**Results for films with (100) faces: electron affinity, minimum direct gap and ionisation energy**

For this sheet I ran HSE06@PBE calculations in GPAW on 7 films with (100) faces. The table gives the resulting electron affinity, minimum direct gap and ionisation energy. Before these calculations, I relaxed the crystal structures with PBE.

```
crystal      crystal structure             film  electron affinity (eV)  minimum direct gap (eV)  ionisation energy (eV)
CdSnO3(100)               C2/m           17.4 Å                    6.07                     2.07                   8.139
SiGe(100)                 Pmma  5.9 Å, H-capped                    2.91                     2.19                   5.103
KClO3(100)                Pnma            6.9 Å                    0.78                     6.96                   7.706
AlGaO3(100)               C2/m           20.9 Å                    3.86                     4.30                   8.134
HfGeO4(100)              I-4m2            5.8 Å                    3.69                     4.22                   7.736
SiO2(100)               rutile           12.7 Å                    3.41                     6.55                   9.954
CaH2(100)                 Pnma           14.8 Å                    1.66                     4.45                   5.914
```

Crystals with a larger electron affinity mostly have a smaller minimum direct gap. One counterexample is AlGaO3(100) compared with SiGe(100). Its electron affinity is larger (3.86 eV versus 2.91 eV), while its minimum direct gap is larger (4.30 eV versus 2.19 eV). The electron affinity ranges from 0.78 eV for KClO3(100) up to 6.07 eV for CdSnO3(100).